The following table contains the band gap and surface energy of 16 films that contain tellurium. These values were obtained by calculation with PBE, run in Quantum ESPRESSO 7.5.

| crystal | crystal structure | film | band gap (eV) | surface energy (J/m²) |
|---|---|---|---|---|
| PdTe2(001) | Pa-3 | 16.9 Å | 0.00 | 0.24 |
| CoTe2(010) | Pnnm | 6.3 Å | 0.00 | 0.43 |
| NbTe4(110) | P4/mcc | 18.7 Å | 0.00 | 0.19 |
| Bi4Te3(11-20) | R-3m | 8.9 Å | 0.17 | 0.36 |
| ZnHg2Te3(010) | Imm2 | 13.8 Å | 0.52 | 0.11 |
| GeTe(11-20) | R3m | 4.2 Å | 0.53 | 0.17 |
| InTe(100) | I4/mcm | 4.3 Å | 0.61 | 0.15 |
| Pb5Te4Se(100) | C2/m | 19.8 Å | 0.79 | 0.30 |
| SnPbTeS(11-20) | R3m | 8.8 Å | 0.97 | 0.18 |
| Hg2TeSe(11-20) | P3m1 | 6.9 Å | 0.97 | 0.08 |
| Zn5TeSeS3(100) | Imm2 | 6.0 Å | 1.37 | 0.35 |
| LiInTe2(110) | I-42d | 6.9 Å | 1.65 | 0.29 |
| Zn5TeS4(100) | I-4m2 | 4.0 Å | 1.75 | 0.26 |
| AlCuTe2(110) | I-42d | 4.3 Å | 1.85 | 0.27 |
| ZnCd2Te3(11-20) | P3m1 | 4.6 Å | 2.02 | 0.15 |
| ZnCdTe2(11-20) | P3m1 | 4.5 Å | 2.39 | 0.14 |

No crystal in the table exceeded CoTe2(010) in surface energy (0.43 J/m²), and none fell below Hg2TeSe(11-20) (0.08 J/m²). Knowing the surface energy of a crystal in this table gave little indication of its band gap.